The table below lists formation energy, effective hole mass and minimum direct gap for 11 crystals that contain titanium. All values are calculated, using PBEsol in VASP.

```
crystal        structure  formation energy (eV/atom)  hole mass (mₑ)  minimum direct gap (eV)
ZrHfTi2O8          I-4m2                       -3.29             3.4                      3.5
Mg2TiO4            I-42d                       -2.90             2.5                      4.3
HfTi2SiO8           Pmmm                       -3.05             2.3                      1.3
TiNbAlO6          P4_2nm                       -2.98             1.9                      1.9
Li4Ti2SiSnO10      P-4m2                       -2.53             1.6                      3.4
TiGe2SnO8           Cmm2                       -2.08             1.5                      1.9
Sr2TiPbO6           P4mm                       -2.47             1.4                      1.4
ZrTi3O8            I-42m                       -3.18             1.4                      2.5
Ti2N2O                Cc                       -1.97             1.1                      1.4
Zr2TiGe3O9          Amm2                       -2.36             0.8                      2.7
Sc2TiN2O2          P-6m2                       -2.28             0.4                      1.4
```

If you sort by formation energy, the effective hole mass mostly drops as you go. A higher formation energy tends to mean a smaller effective hole mass. Compare Mg2TiO4 with ZrTi3O8. Mg2TiO4 has a higher formation energy (-2.90 eV/atom against -3.18 eV/atom). Its effective hole mass, though, is larger: 2.5 mₑ against 1.4 mₑ. TiGe2SnO8 and Zr2TiGe3O9 are another exception. TiGe2SnO8 has the higher formation energy, -2.08 eV/atom against -2.36 eV/atom. Still, its effective hole mass is larger, 1.5 mₑ against 0.8 mₑ. For effective hole mass, ZrHfTi2O8 is at the top with 3.4 mₑ. Sc2TiN2O2 is at the bottom with 0.4 mₑ.